## Mean nearest-neighbour distance and surface energy of films with (100) faces that contain bismuth

We calculated the mean nearest-neighbour distance and surface energy of 7 films with (100) faces that contain bismuth with PET-OMat-S, using UPET. The results are summarized in the table.

```
crystal,crystal structure,film,mean nearest-neighbour distance (Å),surface energy (J/m²)
Au3Bi(100),Pmmn,7.0 Å,2.837,0.661
CeBiS2O(100),P4/nmm,6.0 Å,2.551,0.622
LaBiSe2O(100),P4/nmm,6.2 Å,2.549,0.566
ZrInCuBi(100),P4/nmm,4.2 Å,2.724,0.565
NiBiP(100),Pca2_1,12.0 Å,2.393,0.323
InSnBi(100),I4mm,5.4 Å,3.196,0.268
BiSbSe3(100),Pnma,17.4 Å,2.729,0.027
```

Knowing the mean nearest-neighbour distance of a crystal here says little about its surface energy.